Each row of the table is one of 14 films that contain tellurium, and the columns give its ionisation energy, electron affinity and minimum direct gap. The numbers were calculated in VASP with HSE06. Before these calculations, all structures had been relaxed with PBE.

| crystal | crystal structure | film | ionisation energy (eV) | electron affinity (eV) | minimum direct gap (eV) |
|---|---|---|---|---|---|
| InCuTe2(11-20) | P3m1 | 6.6 Å | 5.323 | 4.21 | 1.12 |
| Ge2Sb2Te5(010) | Cm | 12.2 Å | 4.839 | 4.07 | 0.82 |
| GeSnTeSe(11-20) | R3m | 8.5 Å | 5.045 | 3.87 | 1.27 |
| Sn3Te2Se(11-20) | P-3m1 | 8.9 Å | 4.847 | 3.84 | 1.05 |
| SnPb2Te2Se(10-10) | P-3m1 | 15.7 Å | 4.709 | 3.83 | 0.94 |
| Al4TeC2S(11-20) | – | 7 Å, S at the surface | 5.602 | 3.78 | 1.84 |
| CdTe(110) | zinc blende | 11.7 Å | 5.774 | 3.76 | 2.01 |
| Sn4PbTe5(110) | I4/mmm | 12.9 Å | 4.383 | 3.42 | 0.96 |
| Mg4TeSe3(11-20) | R3m | 10.8 Å | 6.237 | 3.25 | 2.99 |
| Ba2Te3(110) | I4_1md | 7.0 Å | 4.586 | 3.21 | 1.38 |
| Zn3Te2S(100) | I-4m2 | 4.2 Å | 5.782 | 3.03 | 2.75 |
| ZnBe3Te2S2(11-20) | R3m | 7.7 Å | 6.026 | 3.01 | 3.45 |
| CdPbTeSe(11-20) | R3m | 4.4 Å | 5.704 | 2.98 | 2.88 |
| BeTe(11-20) | wurtzite | 4.0 Å | 6.485 | 2.72 | 3.77 |

Of the crystals listed, InCuTe2(11-20) has the largest electron affinity (4.21 eV) and BeTe(11-20) the smallest (2.72 eV). The electron affinity and the minimum direct gap mostly move in opposite directions: a larger electron affinity usually comes with a smaller minimum direct gap. InCuTe2(11-20) and SnPb2Te2Se(10-10) go against this tendency. InCuTe2(11-20) has the larger electron affinity of the two (4.21 eV against 3.83 eV), yet its minimum direct gap (1.12 eV) is larger than that of SnPb2Te2Se(10-10) (0.94 eV).